Calculations with r2SCAN in GPAW 26.7.0 gave the formation energy and minimum direct gap of the 11 crystals that contain strontium listed here. Mean atomic masses were taken from the composition given by each formula and were not part of the calculated results.

| crystal | formation energy (eV/atom) | minimum direct gap (eV) | mean atomic mass (u) |
|---|---|---|---|
| Sr3Zr2HfO9 (P4/mmm) | -3.58 | 4.30 | 51.19 |
| SrTi2PbO6 (I-42m) | -2.97 | 2.38 | 48.65 |
| Sr3HfSn2O9 (Cmmm) | -2.85 | 3.74 | 54.85 |
| SrMoO4 (I4_1/a) | -2.79 | 4.07 | 41.26 |
| Sr2TaBiO6 (Amm2) | -2.60 | 4.05 | 66.12 |
| Sr2Br2O (Cmmm) | -2.56 | 4.08 | 70.21 |
| Sr4Te3S (Pm-3m) | -2.08 | 2.31 | 95.67 |
| SrLaAgTeO6 (F-43m) | -2.02 | 0.71 | 55.80 |
| SrSn2PbO6 (P4/mmm) | -2.00 | 3.14 | 62.82 |
| SrMgBr4 (P4/mmm) | -1.96 | 2.77 | 71.92 |
| SrHBr (P4/nmm) | -1.68 | 4.28 | 56.18 |

Sorting the crystals by minimum direct gap left their values of mean atomic mass without any clear pattern. Of the crystals listed, Sr3Zr2HfO9 had the largest minimum direct gap, 4.30 eV, and SrLaAgTeO6 had the smallest minimum direct gap, 0.71 eV. With a minimum direct gap of 4.07 eV, SrMoO4 was close to Sr2TaBiO6 (4.05 eV), but its mean atomic mass of 41.26 u differed clearly from the 66.12 u of Sr2TaBiO6. Calculations of this kind did not show whether all of these crystals can be made, and some of them exist only on paper.